**Calculated maximum zone-centre phonon frequency without LO shift, elastic constant C11 and elastic constant C33 of crystals that contain platinum**

This table holds 14 crystals that contain platinum. For each one it gives the maximum zone-centre phonon frequency without LO shift, elastic constant C11 and elastic constant C33, as calculated with SevenNet-0 in SevenNet 0.13.0.

| crystal | max. phonon at Γ, no LO shift (cm⁻¹) | C11 (GPa) | C33 (GPa) |
|---|---|---|---|
| Ni4PtSi10 (R-3m) | 358.20 | 175.9 | 191 |
| Cu3AgPt (R3m) | 228.44 | 234.5 | 193 |
| Cu3Pt2 (P-3m1) | 229.14 | 152.0 | 238 |
| Mn2FePt9 (P4/mmm) | 180.39 | 268.5 | 278 |
| Na4PtO4 (I4/m) | 565.70 | 27.9 | 82 |
| Ti4CrFe2Pt (R3m) | 247.04 | 242.7 | 207 |
| Fe2Co3Pt3 (R-3m) | 236.95 | 317.3 | 398 |
| Al2CuPt (P4/mmm) | 282.85 | 196.1 | 136 |
| CoPtRu2Si8 (R-3m) | 354.01 | 137.6 | 193 |
| LuPtBi (P4_2/mmc) | 134.40 | 109.2 | 146 |
| CoNi2Pt2Si4 (P3m1) | 414.10 | 273.0 | 238 |
| Fe2Ni9Pt (P-3m1) | 281.22 | 314.3 | 317 |
| Fe2Co3Pt3 (P-4m2) | 188.16 | 223.9 | 240 |
| Al2CuPtRu2 (P4/mmm) | 369.84 | 193.0 | 210 |

The elastic constant C33 ranges from 82 GPa for Na4PtO4 to 398 GPa for Fe2Co3Pt3 (R-3m). In most cases, a crystal with a higher elastic constant C33 also has a higher elastic constant C11. This is a tendency, not a law.

Cu3AgPt and Cu3Pt2 are a counterexample. With 238 GPa against 193 GPa, Cu3Pt2 has the higher elastic constant C33. But its elastic constant C11 is lower: 152.0 GPa, against 234.5 GPa for Cu3AgPt. Compare CoPtRu2Si8 with Al2CuPt as well. Their elastic constants C33 are 193 GPa and 136 GPa, so the elastic constant C33 of CoPtRu2Si8 is higher. Their elastic constants C11 are 137.6 GPa and 196.1 GPa. The elastic constant C11 of CoPtRu2Si8 is thus lower, which again goes against the trend. These calculations do not show whether all of these crystals can be made. Some of them exist only on paper.